Calculated mean nearest-neighbour distance and work function for films that contain yttrium

For 12 films that contain yttrium, the mean nearest-neighbour distance and work function were calculated with PBEsol. The calculations were done in VASP. The table shows the results.

| crystal | crystal structure | film | mean nearest-neighbour distance (Å) | work function (eV) |
|---|---|---|---|---|
| LaY(0001) | – | 12 Å, Y at the surface | 3.42 | 3.42 |
| LaYAl4Ge4(11-20) | – | 8 Å, Y at the surface | 2.63 | 3.92 |
| Y3Ru(100) | Pnma | 3.6 Å | 2.80 | 2.85 |
| YSn3(111) | – | 11 Å, Sn at the surface | 3.14 | 3.92 |
| Y2AlSi2(100) | Immm | 8.1 Å | 2.65 | 3.68 |
| Y3Si2I(11-20) | P-3m1 | 6.2 Å | 2.84 | 3.53 |
| Y2ScS3(001) | – | 8 Å, Y at the surface | 2.57 | 2.50 |
| YScIn2N4(11-20) | R-3m | 8.3 Å | 2.21 | 3.81 |
| Y2C(11-20) | – | 7 Å, Y at the surface | 2.28 | 2.79 |
| YAl(110) | CsCl type | 15.1 Å | 3.07 | 3.43 |
| NaYBi(100) | I4/mmm | 7.2 Å | 3.14 | 3.35 |
| CaYMg4(10-10) | – | 11 Å, Y at the surface | 3.17 | 3.40 |

Knowing the mean nearest-neighbour distance of a crystal in this table does not help much to guess its work function. The mean nearest-neighbour distance of Y3Ru(100) (2.80 Å) is almost equal to that of Y3Si2I(11-20) (2.84 Å). Yet the work function differs clearly, with 2.85 eV for Y3Ru(100) and 3.53 eV for Y3Si2I(11-20).